Density of states near the Fermi level and Fermi velocity of crystals that contain carbon

We calculated density of states near the Fermi level and Fermi velocity for 14 crystals that contain carbon with TPSS, using VASP. The table gives the results. Before the calculations, each structure was relaxed with PBEsol. The mean atomic mass column follows directly from each formula and was not calculated.

| crystal | structure | DOS within 0.2 eV of the Fermi level (states/eV per atom) | mean Fermi velocity (×10⁵ m/s) | mean atomic mass (u) |
|---|---|---|---|---|
| TaC2 | P6/mmm | 0.436 | 7.852 | 68.3 |
| HfTaC2 | R-3m | 0.272 | 7.611 | 95.9 |
| SiSn2C | Pmm2 | 0.309 | 7.546 | 69.4 |
| GeSn2C | Pmm2 | 0.299 | 7.447 | 80.5 |
| Hf2CO | R-3m | 0.258 | 7.320 | 96.2 |
| CuSiC | half-Heusler | 0.497 | 6.421 | 34.5 |
| PtSiC | half-Heusler | 0.443 | 5.658 | 78.4 |
| PdSiC | half-Heusler | 0.483 | 5.183 | 48.8 |
| TaVC2 | R-3m | 0.402 | 4.995 | 64.0 |
| HfVCN | R3m | 0.435 | 4.131 | 63.9 |
| MoSiC2 | P-4m2 | 0.669 | 3.907 | 37.0 |
| NbSiC2 | R3m | 0.449 | 3.417 | 36.3 |
| HfTiCN | P3m1 | 0.574 | 3.164 | 63.1 |
| TiNbCN | P3m1 | 0.739 | 2.479 | 41.7 |

Crystals with a higher mean atomic mass mostly have a lower density of states near the Fermi level. One exception is PtSiC compared with TaVC2: its mean atomic mass is higher (78.4 u against 64.0 u), but its density of states near the Fermi level is higher (0.443 states/eV per atom against 0.402 states/eV per atom). Averaged over the 3 crystals that contain nitrogen, the density of states near the Fermi level is 0.583 states/eV per atom. For the rest it is 0.411 states/eV per atom. MoSiC2 and NbSiC2 have nearly the same mean atomic mass (37.0 u and 36.3 u) but clearly different density of states near the Fermi level (0.669 states/eV per atom and 0.449 states/eV per atom).